Table of substitution energy and maximum gap near the Fermi level for palladium-doped crystals

Calculated data: substitution energy and maximum gap near the Fermi level of 9 palladium-doped crystals. Method: r2SCAN. Program: VASP 6.6.1.

| crystal | crystal structure | defect | substitution energy (eV) | max. gap near the Fermi level (eV) |
|---|---|---|---|---|
| SnS2 | Fd-3m | Pd-doped, cell of 24 atoms | 0.6 | 1.19 |
| SiC | P6_3mc | Pd-doped, cell of 48 atoms | 5.2 | 0.46 |
| LiNbO3 | R3c | Pd-doped, cell of 40 atoms | 10.8 | 1.46 |
| In2O3 | R-3c | Pd-doped, cell of 30 atoms | 4.3 | 1.37 |
| CdS | zinc blende | Pd-doped, cell of 32 atoms | 2.6 | 0.60 |
| SiO2 | P3_221 | Pd-doped, cell of 54 atoms | 11.8 | 3.87 |
| HfSiO4 | I4_1/amd | Pd-doped, cell of 48 atoms | 13.4 | 3.97 |
| CaF2 | fluorite | Pd-doped, cell of 24 atoms | 9.1 | 3.50 |
| Ag2O3 | Fdd2 | Pd-doped, cell of 30 atoms | -0.6 | 0.29 |

Pd-doped HfSiO4 has the highest substitution energy in the table, 13.4 eV. Pd-doped Ag2O3 has the lowest substitution energy, -0.6 eV. A larger maximum gap near the Fermi level mostly goes with a higher substitution energy in this table. Compare Pd-doped SnS2 with Pd-doped SiC. Pd-doped SnS2 has the larger maximum gap near the Fermi level (1.19 eV against 0.46 eV), but its substitution energy is lower (0.6 eV against 5.2 eV). The mean substitution energy is 10.1 eV over the 3 crystals that contain silicon. Over the others it is 4.5 eV.